Each row of the table is one of 13 single layers that contain chlorine, and the columns give the minimum direct gap, mean nearest-neighbour distance and electron affinity. These values were obtained by calculation with PBE in GPAW.

\begin{tabular}{lrrr}
\hline
crystal & minimum direct gap (eV) & mean nearest-neighbour distance (Å) & electron affinity (eV) \\
\hline
CdSnCl4 & 3.407 & 2.71 & 3.78 \\
SnPbCl4 & 2.911 & 2.90 & 4.35 \\
Ca2ZnCl6 & 4.430 & 2.60 & 3.62 \\
CaMgCl4 & 5.549 & 2.58 & 2.71 \\
CaHgCl4 & 2.735 & 2.74 & 5.09 \\
ZnCd2Cl6 & 3.981 & 2.56 & 3.95 \\
ZnHgCl4 & 2.627 & 2.52 & 4.90 \\
Mg2Br3Cl & 4.852 & 2.63 & 2.55 \\
CrCl3 & 1.966 & 2.36 & 4.91 \\
GeSnCl4 & 2.821 & 2.74 & 4.45 \\
Mg2ZnCl6 & 4.783 & 2.50 & 3.22 \\
Zn2Br3Cl & 3.577 & 2.58 & 3.55 \\
Hg2Br3Cl & 2.960 & 2.46 & 4.35 \\
\hline
\end{tabular}

As a rough rule, crystals with a larger minimum direct gap tend to have a smaller electron affinity. Ca2ZnCl6 and Zn2Br3Cl run against this tendency. Ca2ZnCl6 has the larger minimum direct gap of the two (4.430 eV and 3.577 eV), while its electron affinity is larger (3.62 eV and 3.55 eV).